### Computed values: volume per atom, Fermi velocity and density of states near the Fermi level of crystals that contain aluminium

Below you will find 10 crystals that contain aluminium. Their volume per atom, Fermi velocity and density of states near the Fermi level were calculated with r2SCAN, and the unnamed code was the program used.

| crystal | structure | volume per atom (Å³) | mean Fermi velocity (×10⁵ m/s) | DOS within 0.2 eV of the Fermi level (states/eV per atom) |
|---|---|---|---|---|
| AlNi | R-3m | 12.2 | 6.63 | 0.38 |
| CrAl | P4/nmm | 12.9 | 4.09 | 0.42 |
| AlCuRu2 | Heusler | 13.0 | 3.70 | 1.17 |
| Ti2AlC | R-3m | 13.9 | 4.54 | 0.33 |
| NbAlPtRu | P4mm | 14.9 | 3.96 | 0.67 |
| Al3Pt | P4/mmm | 15.3 | 8.80 | 0.31 |
| ZnAl | P4/mmm | 15.8 | 14.30 | 0.37 |
| AlAg | Pmmn | 16.3 | 9.94 | 0.22 |
| Al3Ag | Cmmm | 16.3 | 10.96 | 0.34 |
| AlSn | WC type | 24.7 | 13.21 | 0.36 |

One trend stands out: when the volume per atom is larger, the Fermi velocity is in most cases higher too. Looking closely, NbAlPtRu and AlNi do not fit the pattern. The volume per atom is 14.9 Å³ for NbAlPtRu and 12.2 Å³ for AlNi, while the Fermi velocity is 3.96 ×10⁵ m/s for NbAlPtRu and 6.63 ×10⁵ m/s for AlNi, so the Fermi velocity of NbAlPtRu is lower. Among these crystals, ZnAl has the highest Fermi velocity (14.30 ×10⁵ m/s). The lowest value, 3.70 ×10⁵ m/s, is found for AlCuRu2.